A survey of density, volume per atom and band gap in crystals that contain tellurium

For 10 crystals that contain tellurium, the density, volume per atom and band gap were calculated with PBEsol, using VASP 6.6.1. The results are collected in the table that follows. The mean atomic mass is included for reference. It depends only on the formula and not on any calculation.

| crystal | structure | density (g/cm³) | mean atomic mass (u) | volume per atom (Å³) | band gap (eV) |
|---|---|---|---|---|---|
| BiSbTe3 | C2/m | 7.352 | 142.7 | 32.2 | 0.00 |
| InTe | CsCl type | 7.422 | 121.2 | 27.1 | 0.00 |
| Cr2CdTe4 | spinel | 6.368 | 103.8 | 27.1 | 0.00 |
| Rb2Te | Pnma | 3.689 | 99.5 | 44.8 | 1.74 |
| Mg3HgTe4 | R3m | 4.827 | 98.0 | 33.7 | 0.69 |
| MgMn3Te4 | P-4m2 | 4.833 | 87.4 | 30.0 | 1.18 |
| CuGe4Te2Se3 | I4mm | 6.346 | 84.6 | 22.1 | 0.00 |
| Zn3Te2S | C222 | 5.394 | 80.6 | 24.8 | 1.03 |
| HfTeH2 | P4/mmm | 6.295 | 77.0 | 20.3 | 0.00 |
| Mg3Cd3TeS5 | P3m1 | 3.858 | 58.2 | 25.0 | 0.18 |

Broadly speaking, band gap and density move in opposite directions in this table. The trend fails for MgMn3Te4 against Mg3Cd3TeS5: MgMn3Te4 leads in band gap (1.18 eV against 0.18 eV), but its density is higher (4.833 g/cm³ against 3.858 g/cm³).

Band gaps calculated with PBEsol are usually smaller than those measured.